For this sheet I ran LDA calculations in Quantum ESPRESSO 7.5 on 8 crystals that contain gallium. The table gives the resulting band gaps. The structures used here had already been relaxed with r2SCAN. Unlike the other columns, the mean atomic mass comes from the formula and not from any calculation.

```json
[
  {"crystal": "GaN (wurtzite)", "mean atomic mass (u)": 41.87, "band gap (eV)": 1.95},
  {"crystal": "Y2Ga3N5 (Immm)", "mean atomic mass (u)": 45.70, "band gap (eV)": 0.27},
  {"crystal": "Ga2InN3 (P6_3mc)", "mean atomic mass (u)": 49.38, "band gap (eV)": 0.59},
  {"crystal": "Al4GaCu5 (P4/mmm)", "mean atomic mass (u)": 49.54, "band gap (eV)": 0.00},
  {"crystal": "GaCd2AgS4 (I-42m)", "mean atomic mass (u)": 66.33, "band gap (eV)": 0.74},
  {"crystal": "Ga2Cu3Ag (P3m1)", "mean atomic mass (u)": 72.99, "band gap (eV)": 0.00},
  {"crystal": "GaSb (I-4m2)", "mean atomic mass (u)": 95.74, "band gap (eV)": 0.00},
  {"crystal": "GaInSb2 (R3m)", "mean atomic mass (u)": 107.02, "band gap (eV)": 0.00}
]
```

The mean band gap is 0.94 eV among the 3 crystals that contain nitrogen and 0.15 eV among the others. Crystals with a larger band gap mostly have a lower mean atomic mass. The tendency does not hold for GaCd2AgS4 and Y2Ga3N5: although the band gap of GaCd2AgS4 (0.74 eV) is larger than that of Y2Ga3N5 (0.27 eV), the mean atomic mass of GaCd2AgS4 (66.33 u) is higher than that of Y2Ga3N5 (45.70 u).